### Calculated density of states near the Fermi level, maximum atomic spin moment and defect formation energy for point defects in crystals that contain palladium

Each row is one of 7 point defects in crystals that contain palladium, with its calculated density of states near the Fermi level, maximum atomic spin moment and defect formation energy. The method was PBEsol, and the program was VASP 6.6.1.

| crystal | crystal structure | defect | DOS within 0.4 eV of the Fermi level (states/eV per atom) | max. spin moment of an atom (μB) | defect formation energy (eV) |
|---|---|---|---|---|---|
| Pd3Ru | P6_3/mmc | Pd-on-Ru antisite, cell of 24 atoms | 1.52 | 1.083 | −1.3 |
| FePd | NiAs type | Pd-on-Fe antisite, cell of 36 atoms | 0.90 | 2.909 | −0.5 |
| Co5Pd | Cm | Pd-on-Co antisite (site 2 of 5), cell of 36 atoms | 0.93 | 1.746 | 0.2 |
| MnPd | CsCl type | Mn vacancy, cell of 31 atoms | 0.57 | 3.804 | 0.9 |
| Fe12PdPt3 | I4/mmm | Fe vacancy (next to 8 Fe and 4 Pt), cell of 31 atoms | 1.14 | 2.718 | 1.6 |
| NiPd | C2/m | Pd vacancy (next to 10 Ni and 2 Pd), cell of 23 atoms | 1.47 | 0.824 | 1.9 |
| Fe2CoNi4Pd | Pmmm | Ni vacancy (site 1 of 3), cell of 31 atoms | 0.86 | 2.891 | 2.0 |

The highest density of states near the Fermi level belongs to the Pd-on-Ru antisite in Pd3Ru (1.52 states/eV per atom), and the lowest density of states near the Fermi level to the Mn vacancy in MnPd (0.57 states/eV per atom). Crystals with a larger maximum atomic spin moment tend to have a lower density of states near the Fermi level. Compare the Pd-on-Ru antisite in Pd3Ru with the Pd vacancy in NiPd. The maximum atomic spin moment is 1.083 μB for the Pd-on-Ru antisite in Pd3Ru and 0.824 μB for the Pd vacancy in NiPd. The density of states near the Fermi level is 1.52 states/eV per atom and 1.47 states/eV per atom. So the Pd-on-Ru antisite in Pd3Ru has the larger maximum atomic spin moment and yet the higher density of states near the Fermi level.

All defects here carry no charge. Energies refer to atoms exchanged with the pure elements.